# A comparison of formation energy and electronic permittivity for crystals that contain hafnium

For this report, the formation energy and electronic permittivity of 12 crystals that contain hafnium were calculated with PBE+D3(BJ) using VASP, and the results are collected in the following table.

| crystal | structure | formation energy (eV/atom) | electronic relative permittivity |
|---|---|---|---|
| ZrHfCl4F4 | P2 | -2.7715 | 2.707 |
| HfCl4 | P2/c | -1.9505 | 3.242 |
| ZrHfCl8 | P2 | -1.9345 | 3.307 |
| HfTiCl8 | P2 | -1.8016 | 3.585 |
| ZrHfI4Cl4 | P2 | -1.5806 | 4.281 |
| HfSn2S6 | P-3m1 | -0.9174 | 8.152 |
| HfS2 | P6_3mc | -1.6920 | 8.727 |
| ZrHf2S6 | P-3m1 | -1.6851 | 9.429 |
| HfSeS | P3m1 | -1.5169 | 11.081 |
| HfSeS | P-3m1 | -1.5158 | 11.082 |
| HfAsI | P3m1 | -0.8216 | 12.256 |
| HfSe2 | CdI2 type | -1.3375 | 12.673 |

Crystals with a higher formation energy tend to have a higher electronic permittivity as well, although this is a general tendency and not a strict rule. One exception can be seen when comparing HfSn2S6 with HfSeS (P3m1). Although HfSn2S6 has the higher formation energy (-0.9174 eV/atom against -1.5169 eV/atom), its electronic permittivity of 8.152 is lower than that of HfSeS (P3m1), which is 11.081. The mean electronic permittivity of the other crystals is 10.486, while the 5 that contain chlorine reach a mean of 3.424.